Below are 14 point defects in crystals that contain oxygen. For each one, UPET 0.3.1 calculations at the PET-OMat-S level give the substitution energy, change in volume per atom and distance to the site's neighbours shown.

```
crystal,crystal structure,defect,substitution energy (eV),change in volume (%),mean distance to neighbours (Å)
SiGeO4,C222_1,"In-doped, cell of 24 atoms",3.18,6.198,2.040
Si3GeO8,C2,"Sn-doped, cell of 24 atoms",4.69,3.878,1.941
SiO2,P4_2/mnm,"Re-doped, cell of 48 atoms",6.01,2.719,1.968
ZrRuO4,Cmmm,"Nb-doped, cell of 24 atoms",-5.06,1.812,2.023
GeSnO4,Pmn2_1,"In-doped, cell of 24 atoms",2.11,1.454,2.141
ZnCdO2,P3m1,"Bi-doped, cell of 36 atoms",0.36,1.125,2.245
ZrHfGe2O8,I-4,"Ga-doped, cell of 24 atoms",1.41,1.008,1.880
GaBO3,R-3c,"Si-doped, cell of 40 atoms",1.26,0.856,1.663
CsAlO2,I4_1/amd,"Ge-doped, −1% biaxial strain in the (001) plane, cell of 32 atoms",4.29,0.608,1.773
Ba2ZrTiO6,P4mm,"Sn-doped, cell of 40 atoms",4.50,0.587,2.084
Ce2YO3,P-3m1,"Gd-doped, cell of 24 atoms",0.14,0.392,2.412
ZrO2,rutile,"Hf-doped, cell of 24 atoms",-0.39,-0.375,2.100
IrO2,rutile,"Ga-doped, cell of 24 atoms",-2.46,-0.638,1.997
Na3SbO4,P-43n,"P-doped, cell of 32 atoms",-4.51,-3.536,1.573
```

This set of crystals shows no clear link between change in volume per atom and distance to the site's neighbours. The distance to the site's neighbours ranges from 1.573 Å for P-doped Na3SbO4 up to 2.412 Å for Gd-doped Ce2YO3.